### Crystals that contain phosphorus: calculated mean nearest-neighbour distance, density and band gap

The mean nearest-neighbour distance, density and band gap given below for 13 crystals that contain phosphorus were obtained from rSCAN calculations performed with GPAW. The mean atomic mass listed in the table is not a calculated quantity but follows directly from the chemical formula.

| crystal | structure | mean nearest-neighbour distance (Å) | density (g/cm³) | mean atomic mass (u) | band gap (eV) |
|---|---|---|---|---|---|
| TaNbAsP | Imm2 | 2.554 | 9.50 | 94.9 | 0.0 |
| Rh2P | antifluorite | 2.395 | 9.29 | 78.9 | 0.0 |
| Sr2Au2AsP | P-6m2 | 2.808 | 7.74 | 112.5 | 0.0 |
| Nb2AsP | Imm2 | 2.558 | 7.26 | 72.9 | 0.0 |
| Ga4As3P | P-43m | 2.417 | 4.98 | 66.8 | 1.2 |
| Ga2AsP | P-4m2 | 2.403 | 4.70 | 61.3 | 1.5 |
| Al2GaAs2P | P3m1 | 2.410 | 3.82 | 50.8 | 1.7 |
| B3AsP2 | P3m1 | 1.972 | 3.81 | 28.2 | 1.3 |
| AlGa3P4 | P-43m | 2.367 | 3.64 | 45.0 | 1.9 |
| AlSbP2 | P3m1 | 2.434 | 3.30 | 52.7 | 0.0 |
| GaAlP2 | P-4m2 | 2.368 | 3.21 | 39.7 | 1.9 |
| Al2GaP3 | P3m1 | 2.368 | 2.92 | 36.1 | 1.9 |
| Mg3PN | Pm-3m | 2.247 | 2.74 | 23.6 | 2.2 |

On the whole, the mean nearest-neighbour distance tends to be larger where the mean atomic mass is higher. The trend does not hold for Rh2P and AlSbP2. The mean atomic mass is higher for Rh2P (78.9 u) than for AlSbP2 (52.7 u), but the mean nearest-neighbour distance of Rh2P, 2.395 Å, is smaller than the 2.434 Å of AlSbP2.